Mean nearest-neighbour distances, computed for crystals that contain palladium

Calculations with HSEsol+SOC in the unnamed code gave the mean nearest-neighbour distances of 9 crystals that contain palladium shown in the table. The column for mean atomic mass is computed from the formula alone. The data say nothing about whether the crystals can be prepared. Some of them are purely hypothetical.

```
crystal,structure,mean nearest-neighbour distance (Å),mean atomic mass (u)
Ni7Cu4PdSn4,Pmmm,2.58,77.9
VPdPt,Pmmm,2.65,117.5
VPdPt,Pmmn,2.63,117.5
Ni5Cu4Pd3Sn4,Pmmm,2.63,83.9
NiCu2Pd3Sn2,Pmmm,2.67,92.8
VPd2,Immm,2.65,87.9
AlPd3,I4/mcm,2.53,86.6
CuPd2Sn,Pmmm,2.72,98.8
PdPtSiGe,Pmn2_1,2.43,100.6
```

Mean nearest-neighbour distance ranges from 2.43 Å for PdPtSiGe to 2.72 Å for CuPd2Sn. There is no evident relation between mean atomic mass and mean nearest-neighbour distance among these crystals.